Calculated distance to the site's neighbours and change in volume per atom of point defects in crystals that contain aluminium

Here we compare 8 point defects in crystals that contain aluminium. For each, the table gives the distance to the site's neighbours and change in volume per atom. These were calculated with r2SCAN, using the unnamed code.

```
crystal  crystal structure                      defect  mean distance to neighbours (Å)  change in volume (%)
Al2O3                 Pbcn  Er-doped, cell of 40 atoms                             2.20                 3.608
AlN               wurtzite  Ge-doped, cell of 48 atoms                             2.27                 3.806
AlAs           zinc blende  Fe-doped, cell of 54 atoms                             2.44                -0.062
AlSb           zinc blende  Ni-doped, cell of 54 atoms                             2.52                -0.756
Al2Pd         antifluorite                    6.25% Pt                             2.55                -0.012
AlP            zinc blende  Sb-doped, cell of 54 atoms                             2.57                 1.371
AlNi             CsCl type  Cd-doped, cell of 32 atoms                             2.63                 3.056
Al2Cu               I4/mcm                    3.12% Na                             3.00                 1.244
```

The range of the change in volume per atom runs from -0.756 % for Ni-doped AlSb to 3.806 % for Ge-doped AlN. There is no clear tendency linking the distance to the site's neighbours to the change in volume per atom here.